# Calculated defect formation energy and maximum gap near the Fermi level for point defects in crystals that contain selenium

The table below gives the defect formation energy and maximum gap near the Fermi level of 8 point defects in crystals that contain selenium, calculated with r2SCAN+D3(BJ)-ATM in the unnamed code.

| crystal | crystal structure | defect | defect formation energy (eV) | max. gap near the Fermi level (eV) |
|---|---|---|---|---|
| BeCd3Se2S2 | Cmm2 | F interstitial, cell of 33 atoms | -1.95 | 1.7 |
| GaCuSiSe4 | I-4 | Li interstitial, cell of 36 atoms | -0.13 | 1.9 |
| WMo3Se8 | P-6m2 | W-on-Mo antisite (site 1 of 2), cell of 48 atoms | 0.39 | 1.0 |
| Sc4SeS5 | – | S vacancy (site 1 of 5), sheet, cell of 29 atoms | 3.72 | 1.3 |
| Mo2SeS3 | P3m1 | Se-on-Mo antisite (next to 3 S and 3 Se), cell of 24 atoms | 6.33 | 0.3 |
| In4SeS5 | C2 | Se-on-S antisite (site 3 of 3), cell of 40 atoms | 0.35 | 0.8 |
| PtSnSe2S2 | P3m1 | O interstitial, cell of 25 atoms | -0.84 | 0.7 |
| Zr2TiSe4S2 | P3m1 | F interstitial, cell of 37 atoms | -1.90 | 0.4 |

In terms of maximum gap near the Fermi level, the Li interstitial in GaCuSiSe4 (1.9 eV) and the Se-on-Mo antisite in Mo2SeS3 (0.3 eV) mark the two ends of the range. No clear relationship between the defect formation energy and the maximum gap near the Fermi level emerges from this table. Energies are quoted for neutral defects and refer to atoms being exchanged with the pure elements.